Crystals that contain iron: maximum atomic spin moment, density of states near the Fermi level and degree of spin polarisation near the Fermi level

This table holds maximum atomic spin moment, density of states near the Fermi level and degree of spin polarisation near the Fermi level for 9 crystals that contain iron. The calculations used PBEsol as implemented in SIESTA 5.4.2. All crystal structures had been relaxed with PBE before these calculations.

<table>
<tr><th>crystal</th><th>structure</th><th>max. spin moment of an atom (μB)</th><th>DOS within 0.2 eV of the Fermi level (states/eV per atom)</th><th>degree of spin polarisation (%)</th></tr>
<tr><td>FeMo</td><td>P4/mmm</td><td>2.561</td><td>0.800</td><td>19.2</td></tr>
<tr><td>Fe3CoB2</td><td>Fmm2</td><td>2.033</td><td>0.734</td><td>19.8</td></tr>
<tr><td>Fe2Cu3Pt2</td><td>I4/mmm</td><td>2.866</td><td>0.556</td><td>38.6</td></tr>
<tr><td>FeNiPt2</td><td>P4/mmm</td><td>3.176</td><td>0.797</td><td>53.8</td></tr>
<tr><td>FeNiGe2</td><td>Pmc2_1</td><td>1.397</td><td>0.773</td><td>55.7</td></tr>
<tr><td>MnFePdPt</td><td>Pmmm</td><td>3.805</td><td>1.013</td><td>61.0</td></tr>
<tr><td>FeCo9</td><td>P-6m2</td><td>2.441</td><td>0.935</td><td>62.0</td></tr>
<tr><td>Fe2Ni3Pt2</td><td>I4/mmm</td><td>2.808</td><td>1.266</td><td>68.5</td></tr>
<tr><td>Fe4Co3Ni</td><td>P4/mmm</td><td>2.808</td><td>1.027</td><td>70.8</td></tr>
</table>

Crystals with a higher degree of spin polarisation near the Fermi level mostly have a higher density of states near the Fermi level as well. Fe2Cu3Pt2 is an exception. Its degree of spin polarisation near the Fermi level is higher than that of FeMo (38.6 % against 19.2 %), but its density of states near the Fermi level is lower (0.556 states/eV per atom against 0.800 states/eV per atom). Of all crystals here, Fe2Ni3Pt2 has the highest density of states near the Fermi level (1.266 states/eV per atom) and Fe2Cu3Pt2 the lowest density of states near the Fermi level (0.556 states/eV per atom).